Summary of ionisation energy, minimum direct gap and electron affinity for films that contain titanium

This table holds calculated ionisation energy, minimum direct gap and electron affinity for 10 films that contain titanium, obtained with PBE in VASP 6.6.1.

| crystal | crystal structure | film | ionisation energy (eV) | minimum direct gap (eV) | electron affinity (eV) |
|---|---|---|---|---|---|
| HfTiO4(100) | P-42_1m | 7.1 Å | 7.589 | 2.6 | 5.059 |
| TiO2(100) | – | 14 Å, O at the surface | 7.564 | 2.2 | 5.365 |
| Zr2Ti2SO7(100) | – | 8 Å, S at the surface | 7.266 | 2.7 | 4.550 |
| Zr2Ti2SeO7(100) | – | 8 Å, Se at the surface | 6.961 | 2.5 | 4.499 |
| Zr3Ti3S4O8(001) | – | 8 Å, S at the surface | 6.808 | 1.5 | 5.350 |
| Rb2TiCl6(111) | Fm-3m | 17.7 Å | 6.705 | 2.2 | 4.490 |
| ZrTiO4(010) | P2_12_12 | 7.7 Å | 6.406 | 2.6 | 3.809 |
| Sr2TiSnO6(100) | P4/mbm | 5.7 Å | 5.545 | 2.6 | 3.011 |
| Ti3Se4(0001) | P6_3/m | 5.3 Å | 4.531 | 0.2 | 4.349 |
| TiC(110) | zinc blende | 6.7 Å | 3.763 | 0.5 | 3.413 |

On the whole, the ionisation energy rose with the electron affinity, though not in every case. Zr3Ti3S4O8(001) and Zr2Ti2SO7(100) went against this. Zr3Ti3S4O8(001) had the larger electron affinity, 5.350 eV against 4.550 eV, but its ionisation energy, 6.808 eV, was lower than the 7.266 eV of Zr2Ti2SO7(100). For electron affinity, the extremes were TiO2(100) at 5.365 eV and Sr2TiSnO6(100) at 3.011 eV.